This table lists the Poisson's ratio and effective electron mass of 8 crystals of space group Pmm2. We calculate all values with r2SCAN in VASP 6.6.1.

<table>
<tr><th>crystal</th><th>Poisson's ratio</th><th>electron mass (mₑ)</th></tr>
<tr><td>AlGaIn2Sb4</td><td>0.273</td><td>0.03</td></tr>
<tr><td>ScInN2</td><td>0.344</td><td>0.27</td></tr>
<tr><td>Al4As3P</td><td>0.255</td><td>0.30</td></tr>
<tr><td>MgCdSeS</td><td>0.357</td><td>0.20</td></tr>
<tr><td>Ga4SbAs3</td><td>0.233</td><td>0.04</td></tr>
<tr><td>AlGaIn2Sb2As2</td><td>0.268</td><td>0.03</td></tr>
<tr><td>Al4SbAs3</td><td>0.253</td><td>0.25</td></tr>
<tr><td>GaInAsP</td><td>0.263</td><td>0.06</td></tr>
</table>

We see no clear link between the Poisson's ratio and the effective electron mass across this table. The 5 crystals that contain arsenic have a mean Poisson's ratio of 0.254. The others average 0.325.